### Crystals of three elements: Fermi velocity and density of states near the Fermi level

FLEUR MaX-R8.1 calculations with PBEsol gave the Fermi velocity and density of states near the Fermi level of the 10 crystals of three elements tabulated below. The mean atomic mass is not calculated but follows from the formula.

| crystal | structure | mean atomic mass (u) | mean Fermi velocity (×10⁵ m/s) | DOS within 0.2 eV of the Fermi level (states/eV per atom) |
|---|---|---|---|---|
| AlAuO2 | R3m | 64.0 | 1.0 | 0.75 |
| FeNi2Pt | Pmm2 | 92.1 | 2.7 | 0.96 |
| NbVC2 | R-3m | 42.0 | 4.8 | 0.43 |
| PtRhMo2 | P4mm | 122.5 | 4.9 | 0.64 |
| VMoN2 | P-3m1 | 43.7 | 5.0 | 0.47 |
| Hg2TeS | R-3m | 140.2 | 6.1 | 0.53 |
| Sn2NO | R-3m | 66.9 | 6.5 | 0.45 |
| TiAlN2 | P4/mmm | 25.7 | 6.8 | 0.25 |
| SrMg2In | P4/mmm | 62.8 | 6.9 | 0.52 |
| Al2CuIr | P4/mmm | 77.4 | 7.2 | 0.27 |

The Fermi velocity is highest for Al2CuIr and lowest for AlAuO2, at 7.2 ×10⁵ m/s and 1.0 ×10⁵ m/s. Crystals with a higher Fermi velocity mostly have a lower density of states near the Fermi level. Hg2TeS is an exception: its Fermi velocity is higher than that of NbVC2 (6.1 ×10⁵ m/s against 4.8 ×10⁵ m/s), yet its density of states near the Fermi level is higher (0.53 states/eV per atom against 0.43 states/eV per atom).